Each row gives one of 10 carbon interstitials. The columns hold the maximum shift of a host atom and defect formation energy, as calculated with PET-OMat-S in UPET 0.3.1.

\begin{tabular}{lrrrr}
\hline
crystal & crystal structure & defect & max. shift of a host atom (Å) & defect formation energy (eV) \\
\hline
MnNi3 & Cu3Au type & C interstitial, cell of 33 atoms & 0.08 & 0.17 \\
Ti2HgC2 & P4mm & C interstitial, cell of 41 atoms & 0.39 & 1.57 \\
HfNi5 & F-43m & C interstitial, cell of 25 atoms & 0.43 & 1.10 \\
Ti3WC4 & R-3m & C interstitial, cell of 33 atoms & 0.47 & 4.66 \\
Be5Pd & Imm2 & C interstitial, −0.5\% biaxial strain in the (110) plane, cell of 37 atoms & 0.51 & 3.05 \\
Al4CuPt & R-3m & C interstitial, cell of 25 atoms & 0.59 & 2.31 \\
Si5SnC6 & Cm & C interstitial, cell of 25 atoms & 0.59 & 5.14 \\
GeSiC2 & R3m & C interstitial, cell of 29 atoms & 0.63 & 4.95 \\
CoNi2Si6 & Immm & C interstitial, cell of 37 atoms & 0.67 & 3.58 \\
LiTiO2 & I4\_1/amd & C interstitial, cell of 33 atoms & 0.91 & 5.22 \\
\hline
\end{tabular}

The maximum shift of a host atom ranges from 0.08 Å for the C interstitial in MnNi3 to 0.91 Å for the C interstitial in LiTiO2. A larger maximum shift of a host atom usually goes with a higher defect formation energy here. This is a tendency, not a strict rule. The C interstitial in Al4CuPt and the C interstitial in Ti3WC4 do not fit the tendency. The maximum shift of a host atom is 0.59 Å for the C interstitial in Al4CuPt and 0.47 Å for the C interstitial in Ti3WC4. The defect formation energy is 2.31 eV for the C interstitial in Al4CuPt and 4.66 eV for the C interstitial in Ti3WC4, so the defect formation energy of the C interstitial in Al4CuPt is lower. Likewise, the C interstitial in CoNi2Si6 has a larger maximum shift of a host atom than the C interstitial in Si5SnC6, at 0.67 Å compared with 0.59 Å. Its defect formation energy of 3.58 eV is nevertheless lower than the 5.14 eV of the C interstitial in Si5SnC6. Averaged over the 3 crystals that contain nickel, the maximum shift of a host atom is 0.39 Å. Averaged over all others, it is 0.58 Å. Only neutral defects are considered. Their energies assume exchange of atoms with the pure elements.